The table below lists the change in volume per atom and distance to the site's neighbours of 8 carbon-doped crystals, calculated with SevenNet-l3i5+D3(BJ) in SevenNet.

```
crystal     crystal structure                                                               defect  change in volume (%)  mean distance to neighbours (Å)
Ca3BN3                 P4/mmm                                            C-doped, cell of 28 atoms                   1.2                            1.443
LaBN2                     P-1                                            C-doped, cell of 24 atoms                   1.0                            1.540
Si2N2O                 Cmc2_1                                            C-doped, cell of 30 atoms                   1.0                            1.774
Si5GeN8                    Pm                                            C-doped, cell of 42 atoms                   0.8                            1.780
AlN                  wurtzite  C-doped, +2.4% biaxial strain in the (0001) plane, cell of 48 atoms                  -0.1                            1.954
Al2GaInN4                  Cm                                            C-doped, cell of 32 atoms                   0.6                            1.972
Al2Ga3InN6               P3m1                                            C-doped, cell of 36 atoms                   0.1                            2.015
Al2PN                      Cm                                            C-doped, cell of 36 atoms                  -3.1                            2.016
```

Of all entries, C-doped Ca3BN3 has the largest change in volume per atom and C-doped Al2PN the smallest change in volume per atom, at 1.2 % and -3.1 % respectively. The data suggest an inverse tendency: where the distance to the site's neighbours is larger, the change in volume per atom is usually smaller.

C-doped Al2GaInN4 and C-doped AlN go against this tendency. C-doped Al2GaInN4 has the larger distance to the site's neighbours of the two (1.972 Å against 1.954 Å). Yet its change in volume per atom is larger: 0.6 % against -0.1 %. Although C-doped Al2Ga3InN6 and C-doped Al2PN are close in distance to the site's neighbours, at 2.015 Å and 2.016 Å, their change in volume per atom differs markedly, being 0.1 % and -3.1 % respectively.